## Values of minimum direct gaps for crystals that contain caesium

This table lists the minimum direct gaps of 11 crystals that contain caesium, calculated with G0W0@PBE in ABINIT. The crystal structures were relaxed with PBE before these calculations. No calculation is needed for the mean atomic mass, since the formula fixes it.

```
crystal                    mean atomic mass (u)  minimum direct gap (eV)
CsH (CsCl type)                            67.0                      4.6
CsAu3O2 (P-3m1)                           126.0                      3.3
CsPbBrCl2 (P4/mmm)                         98.2                      3.0
CsI (CsCl type)                           129.9                      5.6
CsCl (CsCl type)                           84.2                      7.5
CsNaI2 (P-3m1)                            102.4                      5.4
CsHgF3 (cubic perovskite)                  78.1                      4.3
CsBr (CsCl type)                          106.4                      6.4
CsTlI2 (P-3m1)                            147.8                      4.5
CsKI2 (P-3m1)                             106.5                      5.8
Cs2Na2PBr (P4mm)                           70.4                      0.9
```

The mean atomic mass doesn't follow the minimum direct gap in any obvious pattern across this table. On average, the minimum direct gap is 3.4 eV for the 3 crystals that contain bromine and 5.1 eV for the rest.